Mean nearest-neighbour distance and band gap across films that contain boron

I ran r2SCAN calculations in VASP for 16 films that contain boron, and the table collects their mean nearest-neighbour distance and band gap.

| crystal | crystal structure | film | mean nearest-neighbour distance (Å) | band gap (eV) |
|---|---|---|---|---|
| NaBF4(001) | Cmcm | 13.8 Å | 1.548 | 8.91 |
| GaB2N3(100) | Imm2 | 8.2 Å | 1.587 | 2.56 |
| ScBN2(11-20) | P3m1 | 4.6 Å | 1.629 | 1.60 |
| AlBPN(11-20) | P3m1 | 11.1 Å | 1.725 | 1.86 |
| CrB4(010) | Pnnm | 8.2 Å | 1.759 | 0.00 |
| FeB2(100) | Pnma | 9.6 Å | 1.798 | 0.00 |
| LuNi2B2C(100) | I4/mmm | 5.1 Å | 1.817 | 0.00 |
| YNi2B2C(100) | I4/mmm | 7.0 Å | 1.825 | 0.00 |
| CaB6(110) | Pm-3m | 5.9 Å | 1.838 | 0.00 |
| SrB6(110) | Pm-3m | 14.8 Å | 1.881 | 0.00 |
| BPS4(100) | I-4 | 10.6 Å | 1.938 | 2.43 |
| BSi2As(110) | I-42d | 3.6 Å | 1.991 | 0.39 |
| WB(110) | I4_1/amd | 4.4 Å | 2.035 | 0.00 |
| Al2InBP4(11-20) | P3m1 | 3.8 Å | 2.166 | 1.56 |
| Al2In2BP5(010) | Cm | 3.8 Å | 2.170 | 2.12 |
| BSb(110) | zinc blende | 9.2 Å | 2.242 | 0.32 |

I looked for a link between band gap and mean nearest-neighbour distance here and did not find a clear one.